# Calculated effective hole mass, band gap, density and volume per atom of crystals that contain oxygen

What follows are 6 crystals that contain oxygen with their effective hole mass, band gap, density and volume per atom. Every value comes from our own PBEsol calculations in GPAW.

<table>
<tr><th>crystal</th><th>hole mass (mₑ)</th><th>band gap (eV)</th><th>density (g/cm³)</th><th>volume per atom (Å³)</th></tr>
<tr><td>Hf2TiSnO8 (Immm)</td><td>1.8</td><td>1.886</td><td>7.565</td><td>11.92</td></tr>
<tr><td>WO3 (P6/mmm)</td><td>1.9</td><td>0.568</td><td>6.420</td><td>14.99</td></tr>
<tr><td>YBO3 (cubic perovskite)</td><td>0.7</td><td>3.018</td><td>6.029</td><td>8.14</td></tr>
<tr><td>Ca4Bi2O (I4/mmm)</td><td>0.2</td><td>0.757</td><td>5.447</td><td>25.88</td></tr>
<tr><td>NbPO5 (P4/nmm)</td><td>2.0</td><td>3.245</td><td>3.985</td><td>12.14</td></tr>
<tr><td>FePO3 (R3m)</td><td>2.6</td><td>0.890</td><td>3.537</td><td>12.66</td></tr>
</table>

Crystals with a larger band gap tend to have a smaller volume per atom, though this is a tendency and not a strict rule. An exception to watch for is Ca4Bi2O. Its band gap of 0.757 eV is above the 0.568 eV of WO3, and still its volume per atom (25.88 Å³) is larger than that of WO3 (14.99 Å³). The largest band gap belongs to NbPO5, with 3.245 eV, and the smallest band gap to WO3, with 0.568 eV.